### Crystals of two elements and their elastic constant C12, volume per atom, density and elastic constant C11

This table collects elastic constant C12, volume per atom, density and elastic constant C11 for 13 crystals of two elements, each calculated with PET-MAD-S 1.6 in UPET 0.3.1.

```
crystal   structure  C12 (GPa)  volume per atom (Å³)  density (g/cm³)  C11 (GPa)
NbRh3    Cu3Au type     174.15                  14.5             11.5        369
NiSi2      fluorite     119.20                  12.9              4.9        262
CdPd2      P6_3/mmc     112.98                  17.1             10.5        160
AlCu3    Cu3Au type     109.99                  12.1              7.5        163
Ta2Mo5       I4/mmm     105.89                  16.3             12.2        323
HfC       rock salt      82.85                  12.5             12.7        494
ZrZn3    Cu3Au type      78.80                  16.4              7.3        153
PdP2           Pa-3      76.46                  15.8              5.9        284
Zn5Sn7         I4mm      61.53                  23.0              7.0         54
Ag2S          Pn-3m      48.02                  26.6              5.2         44
ThAs      CsCl type      47.19                  24.1             10.6        157
LiAl          Fd-3m      32.55                  15.9              1.8         73
LiCl      rock salt      21.91                  16.8              2.1         62
```

Of all entries, HfC has the highest elastic constant C11 (494 GPa) and Ag2S the lowest (44 GPa). As a rule, the entries with a higher elastic constant C11 are those with a smaller volume per atom. NbRh3 and AlCu3 go against this: NbRh3 has the higher elastic constant C11 of the two (369 GPa against 163 GPa), yet its volume per atom is larger, 14.5 Å³ against 12.1 Å³. The tendency also fails for CdPd2 and LiAl. Although CdPd2 has the higher elastic constant C11 of the two (160 GPa versus 73 GPa), its volume per atom is larger: 17.1 Å³ against 15.9 Å³. CdPd2 and ThAs match closely in elastic constant C11 (160 GPa, 157 GPa) and still differ clearly in volume per atom (17.1 Å³, 24.1 Å³).